Here we look at 9 point defects in crystals that contain selenium. Their change in volume per atom and distance to the site's neighbours were calculated with PBE+D3(BJ), using the unnamed code, and are collected in the table.

| crystal | crystal structure | defect | change in volume (%) | mean distance to neighbours (Å) |
|---|---|---|---|---|
| NbSnSeS3 | P3m1 | 8.33% Cl | 2.50 | 2.726 |
| GeSeS | P-3m1 | 12.5% In | 1.66 | 2.665 |
| Ga3InTeSe3 | P3m1 | Br-doped, cell of 32 atoms | 1.18 | 2.740 |
| Ga4TeSe3 | P3m1 | 8.33% Cl | 0.79 | 2.593 |
| GaInSe2 | Pm | Cd-doped, cell of 32 atoms | 0.35 | 2.663 |
| Ga8Se7S | Cm | Al-doped, cell of 32 atoms | 0.01 | 2.398 |
| Nb2W2Se3S5 | P3m1 | 25% V | −0.30 | 2.427 |
| Pt3Se4S2 | P3m1 | P-doped, cell of 36 atoms | −0.41 | 2.423 |
| InSe | P6_3/mmc | S-doped, cell of 32 atoms | −0.63 | 2.557 |

Of the crystals in the table, NbSnSeS3 with 8.33% Cl has the largest change in volume per atom, 2.50 %, and S-doped InSe the smallest, −0.63 %. On the whole, a larger distance to the site's neighbours goes with a larger change in volume per atom in this table. Check S-doped InSe and Al-doped Ga8Se7S for yourself. S-doped InSe has the larger distance to the site's neighbours (2.557 Å, against 2.398 Å for Al-doped Ga8Se7S), yet its change in volume per atom (−0.63 %) is smaller than that of Al-doped Ga8Se7S (0.01 %). Look at GeSeS with 12.5% In (distance to the site's neighbours 2.665 Å, change in volume per atom 1.66 %) and Cd-doped GaInSe2 (distance to the site's neighbours 2.663 Å, change in volume per atom 0.35 %): close in the one, clearly apart in the other.